Table of volume per atom and density for crystals that contain fluorine

For 9 crystals that contain fluorine I give here the volume per atom and density. The values come from my own calculations with PET-MAD-S 1.6, run in UPET. The column of mean atomic mass needs no calculation, since the formula fixes it.

```
crystal,volume per atom (Å³),density (g/cm³),mean atomic mass (u)
KIF4 (I4/mcm),19.13,3.50,40
BaSrBr2F2 (R-3m),28.62,4.09,70
K2PdF4 (I4/mmm),17.07,3.62,37
RbKCd2F6 (Fm-3m),16.95,4.54,46
RbBr2F (P4/mmm),29.94,3.66,66
RbK2BiF6 (Fm-3m),22.73,3.56,49
Pb2PF (R-3m),22.74,8.48,116
Li3AuF4 (I4/mmm),11.46,5.32,37
Mg2CdPbF8 (I4/mmm),12.48,5.77,43
```

The largest volume per atom in the table belongs to RbBr2F (29.94 Å³), the smallest to Li3AuF4 (11.46 Å³). A higher mean atomic mass mostly goes with a larger volume per atom in this table. Compare RbKCd2F6 and KIF4. Although the mean atomic mass of RbKCd2F6 (46 u) is higher than that of KIF4 (40 u), the volume per atom of RbKCd2F6 (16.95 Å³) is smaller than that of KIF4 (19.13 Å³).